The band gaps of 8 crystals of space group P-3m1 that contain oxygen have been calculated with MS2, using GPAW 26.7.0. The results are collected in the following table. Relaxation of the crystal structures was carried out earlier with PBEsol. The values of mean atomic mass were obtained from the formula, not from the calculations.

| crystal | mean atomic mass (u) | band gap (eV) |
|---|---|---|
| LaCe2O3 | 77.86 | 0.00 |
| Ce2YO3 | 69.52 | 0.00 |
| GaInCu2O4 | 46.95 | 0.40 |
| ScGaCu2O4 | 38.22 | 0.96 |
| AlGaCu2O4 | 35.97 | 1.29 |
| LuGa2InO6 | 52.52 | 1.87 |
| Sc2O3 | 27.58 | 3.94 |
| Y2O3 | 45.16 | 4.54 |

Crystals with a larger band gap tend to have a lower mean atomic mass. An exception is found in LuGa2InO6 and ScGaCu2O4: the band gap of LuGa2InO6 is larger (1.87 eV against 0.96 eV), yet its mean atomic mass is higher (52.52 u against 38.22 u).